Computed maximum atomic spin moment and gap between filled and empty levels for point defects in crystals that contain bismuth

The following table gives maximum atomic spin moment and gap between filled and empty levels for 7 point defects in crystals that contain bismuth. The values were obtained from r2SCAN+rVV10 calculations performed with the unnamed code.

| crystal | crystal structure | defect | max. spin moment of an atom (μB) | gap between filled and empty levels (eV) |
|---|---|---|---|---|
| ScAlBi2O6 | R3 | Ge-doped, cell of 30 atoms | 0.176 | 0.775 |
| LiBiO3 | R-3 | Bi vacancy, cell of 39 atoms | 0.751 | 0.558 |
| Bi2SeO2 | I4/mmm | Nb-doped, cell of 25 atoms | 0.953 | 0.000 |
| GeBi2Te4 | R-3m | W-doped, cell of 28 atoms | 2.107 | 0.386 |
| BiVO4 | I4_1/a | W-doped, cell of 24 atoms | 0.361 | 0.000 |
| BiFeO3 | R3c | Au-doped, cell of 40 atoms | 3.877 | 1.220 |
| SrBi2O4 | C2/m | Cd-doped, cell of 28 atoms | 0.580 | 0.763 |

Comparing maximum atomic spin moment with gap between filled and empty levels across the table reveals no clear trend. The maximum atomic spin moment ranges from 0.176 μB for Ge-doped ScAlBi2O6 to 3.877 μB for Au-doped BiFeO3.